### Crystals that contain copper: formation energy and effective hole mass

Ran 12 crystals that contain copper in GPAW with PBEsol. The table lists the resulting formation energy and effective hole mass.

\begin{tabular}{lrr}
\hline
crystal & formation energy (eV/atom) & hole mass (mₑ) \\
\hline
K2ScCuI6 (Fm-3m) & -1.2231 & 0.56 \\
Sc4Cu4Se7S (Imm2) & -0.9702 & 1.10 \\
CuBiO2 (Pnma) & -0.7268 & 2.19 \\
AlCuSeS (Cc) & -0.7160 & 0.45 \\
KCu3O2 (R-3m) & -0.5634 & 3.24 \\
Zn2Cu4SiGeS8 (C2) & -0.5462 & 0.53 \\
AlGaCu2Se4 (I-4) & -0.5306 & 0.19 \\
AlGaCu2Te4 (Pc) & -0.2729 & 0.17 \\
K3Na3Cu6As4 (Cm) & -0.2461 & 0.50 \\
TaNbCu6Te8 (P-42m) & -0.2445 & 0.38 \\
CuAsS2 (P3m1) & -0.1774 & 0.33 \\
Cu4SeO (P-43m) & -0.0802 & 0.42 \\
\hline
\end{tabular}

Trend: larger effective hole mass, lower formation energy. It holds for most rows, not all. Not all pairs follow. For Cu4SeO, effective hole mass is 0.42 mₑ and formation energy is -0.0802 eV/atom. For AlGaCu2Te4, effective hole mass is 0.17 mₑ and formation energy is -0.2729 eV/atom. So the larger effective hole mass comes with the higher formation energy here. KCu3O2 and K2ScCuI6 are another exception. KCu3O2 has the larger effective hole mass (3.24 mₑ against 0.56 mₑ), but its formation energy is higher (-0.5634 eV/atom against -1.2231 eV/atom). Largest value of effective hole mass is for KCu3O2 (3.24 mₑ). Smallest is for AlGaCu2Te4 (0.17 mₑ). These calculations do not show whether all of these crystals can be made. Some exist only on paper.